The degree of spin polarisation near the Fermi level, density of states near the Fermi level and net spin moment per atom of 12 crystals of three elements follow, all computed in VASP 6.6.1 with r2SCAN. These calculations use structures relaxed earlier with PBEsol.

```
crystal	structure	degree of spin polarisation (%)	DOS within 0.2 eV of the Fermi level (states/eV per atom)	net moment per atom (μB)
MnFe2Co	Immm	18.78	0.757	2.4
Mn2ZnTe3	P-3m1	13.83	0.438	1.5
Co2NiIr	P4/mmm	48.39	0.984	1.3
LaMn2Ag3	P6/mmm	19.29	0.596	1.3
Mn2AlAs3	P-6m2	8.74	0.360	1.2
MnNi6Pt	Pmm2	71.56	1.076	1.0
CoNi2Pt	Pmmm	66.58	0.950	0.9
CrAlCo2	Heusler	94.77	0.598	0.7
Co2CuAg3	P2/m	61.00	0.685	0.6
Ti3Cr2N5	C2/m	13.52	0.327	0.4
FeCoB2	Pmc2_1	47.46	0.348	0.3
Al3CoPt4	P3m1	5.37	0.403	0.2
```

Sorting by density of states near the Fermi level roughly sorts by degree of spin polarisation near the Fermi level too: the higher the density of states near the Fermi level, the higher the degree of spin polarisation near the Fermi level, on the whole. Compare Co2NiIr with CrAlCo2: the density of states near the Fermi level of Co2NiIr is higher at 0.984 states/eV per atom (against 0.598 states/eV per atom), but its degree of spin polarisation near the Fermi level of 48.39 % is lower than the 94.77 % of CrAlCo2. A further exception involves Mn2ZnTe3 and FeCoB2. Of the two, Mn2ZnTe3 has the higher density of states near the Fermi level (0.438 states/eV per atom versus 0.348 states/eV per atom) and yet the lower degree of spin polarisation near the Fermi level (13.83 % versus 47.46 %).